Longitudinal speed of sound and c-axis lattice thermal conductivity at 300 K of crystals of space group I-4m2 that contain arsenic

Below are the longitudinal speed of sound and c-axis lattice thermal conductivity at 300 K of 11 crystals of space group I-4m2 that contain arsenic. The calculations used PET-OMat-S as implemented in UPET.

\begin{tabular}{lrr}
\hline
crystal & longitudinal speed of sound (km/s) & c-axis lattice thermal conductivity at 300 K (W/(m K)) \\
\hline
Al3As2P & 6.3 & 36 \\
AlGa2AsP2 & 5.8 & 19 \\
GaB2SbAs2 & 5.6 & 33 \\
AlGa2As2P & 5.4 & 25 \\
AlIn2AsP2 & 5.0 & 12 \\
Al3Sb2As & 4.9 & 22 \\
AlGa2SbAs2 & 4.6 & 16 \\
AlGa2In2As5 & 4.4 & 10 \\
In3AsP2 & 4.4 & 27 \\
Al2InSb2As & 4.3 & 7 \\
GaIn2As3 & 4.1 & 11 \\
\hline
\end{tabular}

Al3As2P has the highest longitudinal speed of sound in the table, 6.3 km/s, and GaIn2As3 has the lowest longitudinal speed of sound, 4.1 km/s. The longitudinal speed of sound and the c-axis lattice thermal conductivity at 300 K tend to rise together: a higher longitudinal speed of sound usually comes with a higher c-axis lattice thermal conductivity at 300 K. The tendency does not hold for AlIn2AsP2 and In3AsP2. Although AlIn2AsP2 has a higher longitudinal speed of sound (5.0 km/s against 4.4 km/s), its c-axis lattice thermal conductivity at 300 K of 12 W/(m K) is lower than the 27 W/(m K) of In3AsP2. AlGa2AsP2 is another exception: it has the higher longitudinal speed of sound (5.8 km/s against 5.4 km/s for AlGa2As2P), yet its c-axis lattice thermal conductivity at 300 K is lower (19 W/(m K) against 25 W/(m K)). Averaged over the 5 crystals that contain indium, the longitudinal speed of sound is 4.4 km/s. For the rest it is 5.4 km/s.